The 13 manganese-doped crystals in the table were treated with PBEsol in the unnamed code, and their distance to the site's neighbours, gap between filled and empty levels and change in volume per atom are given as calculated.

| crystal | crystal structure | defect | mean distance to neighbours (Å) | gap between filled and empty levels (eV) | change in volume (%) |
|---|---|---|---|---|---|
| GeO2 | P3_121 | Mn-doped, cell of 27 atoms | 1.757 | 0.72 | 0.3 |
| Si3N4 | P6_3/m | Mn-doped, cell of 42 atoms | 1.828 | 0.00 | 1.0 |
| KAgO | I4/mmm | Mn-doped, cell of 36 atoms | 1.835 | 0.66 | -0.1 |
| Cu2O | P4_2/nnm | Mn-doped, −1.5% biaxial strain in the (001) plane, cell of 24 atoms | 1.872 | 0.00 | 0.7 |
| ZrO2 | P4_2/nmc | Mn-doped, cell of 24 atoms | 1.885 | 1.68 | -1.1 |
| AlFeO3 | R32 | Mn-doped, cell of 40 atoms | 1.932 | 0.00 | -0.3 |
| GaN | zinc blende | Mn-doped, cell of 32 atoms | 1.955 | 0.00 | 0.1 |
| MgZn3O4 | Cm | Mn-doped, cell of 48 atoms | 2.018 | 0.00 | 0.4 |
| NiO | R-3m | Mn-doped, cell of 28 atoms | 2.093 | 0.41 | 1.0 |
| Cu2AgPS4 | I-42m | Mn-doped, cell of 32 atoms | 2.277 | 0.25 | 0.7 |
| CrCuS2 | R3m | Mn-doped, cell of 28 atoms | 2.402 | 0.00 | -1.3 |
| SiGe4 | I-4m2 | Mn-doped, cell of 30 atoms | 2.410 | 0.00 | 0.2 |
| MgZnCd2S4 | P3m1 | Mn-doped, cell of 32 atoms | 2.416 | 1.23 | 0.4 |

No consistent trend links the change in volume per atom to the gap between filled and empty levels here.